Values of mean nearest-neighbour distance, lattice parameter b and minimum direct gap for 12 crystals of space group Pm that contain germanium are given below. They were computed with CP2K 2026.2 using PBE.

```
crystal    mean nearest-neighbour distance (Å)   b (Å)  minimum direct gap (eV)
GeSn2N4                                  1.965  3.3560                     0.32
Ge2TeS                                   2.568  4.0130                     0.22
ZnAl2GeN4                                1.888  3.1503                     1.41
Si11Ge5                                  2.388  3.9315                     0.59
Hf3Ge3N8                                 1.920  3.2942                     1.65
Ge2SnN4                                  1.892  3.2412                     0.92
Si5Ge6Sn                                 2.441  4.0414                     0.33
Ge5SnN8                                  1.874  3.1837                     1.24
Hf2GeN4                                  1.959  3.3895                     1.27
Si3Ge5                                   2.424  3.9863                     0.32
Ti3GeO8                                  1.840  3.7688                     3.00
ZrSi2GeO8                                1.858  2.9036                     1.49
```

The data show a general tendency for minimum direct gap to fall as mean nearest-neighbour distance rises. The tendency does not hold for Hf3Ge3N8 compared with Ge5SnN8. Although Hf3Ge3N8 has the larger mean nearest-neighbour distance (1.920 Å, against 1.874 Å for Ge5SnN8), its minimum direct gap of 1.65 eV is larger than the 1.24 eV of Ge5SnN8.

Likewise, Hf2GeN4 (mean nearest-neighbour distance 1.959 Å, minimum direct gap 1.27 eV) and Ge2SnN4 (mean nearest-neighbour distance 1.892 Å, minimum direct gap 0.92 eV) do not follow the tendency: Hf2GeN4 has the larger mean nearest-neighbour distance, but its minimum direct gap is larger. Mean nearest-neighbour distance is almost equal for Ti3GeO8 (1.840 Å) and ZrSi2GeO8 (1.858 Å), whereas minimum direct gap is 3.00 eV and 1.49 eV respectively.